**Crystals that contain bismuth: formation energy and volume per atom**

For 18 crystals that contain bismuth, the formation energy and volume per atom are given in the following table. The values were obtained from calculations with SCAN+rVV10 in VASP 6.6.1. The mean atomic mass is not calculated in the same way as the other columns. It is obtained from the formula alone.

```
crystal           mean atomic mass (u)  formation energy (eV/atom)  volume per atom (Å³)
In2BiSb (P-4m2)                  140.1                      −0.095                  36.0
In4Bi3As (P-43m)                 145.1                      −0.089                  34.8
InBiTe3 (R3m)                    141.3                      −0.214                  32.8
In2BiAs (P-4m2)                  128.4                      −0.129                  32.5
In2Bi2Te5S (Pm)                  131.8                      −0.261                  31.1
In2BiP (P-4m2)                   117.4                      −0.099                  30.8
In4BiAs3 (P-43m)                 111.6                      −0.202                  30.1
Bi4Te4SO (P2/m)                  139.4                      −0.259                  29.5
In2Bi2Te3S3 (Pm)                 112.7                      −0.340                  28.7
InBiSe3 (R3m)                    112.1                      −0.450                  27.2
InBiTeS2 (Pm)                    103.1                      −0.394                  27.0
InBiS3 (R3m)                      84.0                      −0.543                  24.0
TaPb2BiO6 (Pmm2)                  90.0                      −1.819                  16.5
BiVO4 (I4_1/amd)                  54.0                      −2.131                  14.2
GaBiTeO6 (P312)                   55.8                      −1.542                  12.7
GaWBiO6 (P312)                    62.1                      −1.963                  12.6
BiFeO3 (R3c)                      62.6                      −1.505                  12.2
TiBiO3 (R-3c)                     61.0                      −2.238                  12.0
```

It can be seen that formation energy and volume per atom mostly rise together: the crystals with a higher formation energy usually have a larger volume per atom. An exception to this tendency is formed by In2BiP and InBiTe3. The formation energy of In2BiP is higher (−0.099 eV/atom against −0.214 eV/atom), yet its volume per atom (30.8 Å³) is smaller than that of InBiTe3 (32.8 Å³). For In4Bi3As, the formation energy is highest in the table, at −0.089 eV/atom. For TiBiO3, it is lowest, at −2.238 eV/atom.